Here are 11 crystals of space group R-3m with their volume per atom and density. The values come from r2SCAN calculations run in VASP. Mean atomic mass comes from the formula alone, not from the calculations.

```
crystal     volume per atom (Å³)  mean atomic mass (u)  density (g/cm³)
LiHF2                        8.2                 11.49             2.33
MgTi4O8                     11.3                 26.44             3.90
Mg3ZnSn2O8                  11.3                 35.98             5.28
Zr3Hf4N7                    11.7                 77.55            10.96
ZnSnO2                      12.5                 54.02             7.15
GdInN2                      14.0                 75.02             8.91
Ta2Al3Co                    14.5                 83.63             9.56
NiPdSi4                     14.5                 46.24             5.29
AgSn2As2                    23.8                 99.03             6.90
Pb5Se2S3                    27.8                129.01             7.72
PbBi                        33.9                208.09            10.18
```

Of all the crystals here, LiHF2 has the lowest density, 2.33 g/cm³, and Zr3Hf4N7 the highest, 10.96 g/cm³. Density and mean atomic mass tend to move together here. The crystals with a higher density mostly show a higher mean atomic mass.

Zr3Hf4N7 and Pb5Se2S3 go against this. Zr3Hf4N7 has the higher density of the two (10.96 g/cm³ against 7.72 g/cm³), yet its mean atomic mass is lower: 77.55 u against 129.01 u. Although Pb5Se2S3 has heavier atoms, it is less dense than Zr3Hf4N7, because each atom takes up more room (27.8 Å³ versus 11.7 Å³). Density is the mean atomic mass divided by the volume per atom, so this accounts for the difference.